Results for aluminium-doped crystals: distance to the site's neighbours and substitution energy

The table lists 15 aluminium-doped crystals together with their distance to the site's neighbours and substitution energy. All values were calculated with PBE in VASP 6.6.1.

```
crystal      crystal structure                      defect  mean distance to neighbours (Å)  substitution energy (eV)
ZrHfSi2O8                I-4m2  Al-doped, cell of 36 atoms                           1.7416                     2.576
Li6ZnO4               P4_2/nmc  Al-doped, cell of 44 atoms                           1.8227                    −1.343
Si5GeN8                     Pm  Al-doped, cell of 28 atoms                           1.8374                     1.333
Si3Ge9N16                   P1  Al-doped, cell of 28 atoms                           1.8605                    −0.976
SiGeO4                    Cmmm  Al-doped, cell of 24 atoms                           1.8960                     0.662
Mg2SiGeO6                   R3  Al-doped, cell of 40 atoms                           1.9249                     1.706
VSiC2                     P3m1  Al-doped, cell of 36 atoms                           2.0160                     0.107
Cu2ZnSnS4                I-42m  Al-doped, cell of 32 atoms                           2.2866                    −1.656
CoNi3Si8                 Pm-3m  Al-doped, cell of 24 atoms                           2.3873                    −0.540
Co3Ni2Si10                Immm  Al-doped, cell of 30 atoms                           2.5072                     3.317
CoNi2RuSi8                P2/m  Al-doped, cell of 24 atoms                           2.5360                     2.448
W3MoSi8                   Pmmm  Al-doped, cell of 24 atoms                           2.6489                     0.122
ZnCd3Te2Se2               P3m1  Al-doped, cell of 32 atoms                           2.6679                     0.413
LuInCu2                Heusler  Al-doped, cell of 32 atoms                           2.7092                    −0.263
LaZn                 CsCl type  Al-doped, cell of 32 atoms                           3.2693                    −0.090
```

Of all the crystals here, Al-doped Co3Ni2Si10 has the highest substitution energy, with 3.317 eV. The lowest substitution energy is found for Al-doped Cu2ZnSnS4, with −1.656 eV. Knowing the substitution energy of a crystal here tells us little about its distance to the site's neighbours. The two are not clearly related. For the substitution energy, a mean of 1.076 eV holds for the 10 crystals that contain silicon, and a mean of −0.588 eV for the others. Two points apply to the defects. They are neutral, and their energies are for exchange of atoms with the pure elements.